Here we report calculated formation energy and volume per atom for 17 crystals with the Heusler structure. All values come from PET-OMAD-S calculations run in UPET 0.3.1.

```
crystal	formation energy (eV/atom)	volume per atom (Å³)
LiTiAg2	0.02	15.815
MgZnCd2	0.00	18.964
TaCuRu2	-0.09	13.942
Zn2CuAu	-0.16	13.909
LiIn2Ru	-0.17	16.604
AuPd2Bi	-0.21	17.702
YScCu2	-0.23	18.351
LuInCu2	-0.29	16.947
TaInRu2	-0.30	15.597
LuInAg2	-0.32	19.841
LiIn2Rh	-0.44	16.567
TiZnPd2	-0.60	14.444
TiRu2Sn	-0.60	15.017
LiTiIr2	-0.64	13.202
LiTiRh2	-0.64	13.018
HfGaPd2	-0.75	15.928
YInPd2	-0.84	18.695
```

We find no clear relation between the volume per atom and the formation energy in this table. The 5 crystals that contain titanium have a mean volume per atom of 14.299 Å³, compared with 16.921 Å³ for the rest.